For 15 crystals of four elements, the minimum direct gaps listed in the table are results of calculations carried out with the unnamed plane-wave code at the HSEsol level. Before these calculations, all structures were relaxed using PBEsol. The mean atomic mass given in the table is not a calculated result but follows directly from the chemical formula.

| crystal | mean atomic mass (u) | minimum direct gap (eV) |
|---|---|---|
| Pb4Te2SeS (P2/m) | 149.38 | 0.8 |
| InAgPBr (I2_12_12_1) | 83.39 | 1.3 |
| Zn3HgTeS3 (Cm) | 77.56 | 0.8 |
| ScGaCu2Se4 (I-4) | 69.71 | 2.2 |
| ZnAlGaSe4 (I-4) | 68.28 | 2.9 |
| Ag5PS4Cl2 (Amm2) | 64.12 | 2.8 |
| Ba2NbInO6 (P4/mmm) | 57.84 | 2.7 |
| Mg3Cd3SeS5 (Pmm2) | 54.12 | 1.9 |
| NaLiCu2Se2 (Immm) | 52.49 | 1.8 |
| InGaZnO4 (R3m) | 44.85 | 2.9 |
| Y3ScGa2N6 (Cm) | 44.60 | 2.8 |
| MgHgH3F (Amm2) | 41.15 | 1.5 |
| Na2Li2AsBr (R3m) | 35.78 | 0.6 |
| NaLiCu2O2 (Immm) | 31.50 | 2.9 |
| Na2LiCuS2 (P-6m2) | 30.10 | 1.8 |

Those 3 crystals in the table that contain oxygen show a mean minimum direct gap of 2.8 eV, the rest one of 1.8 eV. Across the table, the minimum direct gap and the mean atomic mass appear largely unrelated.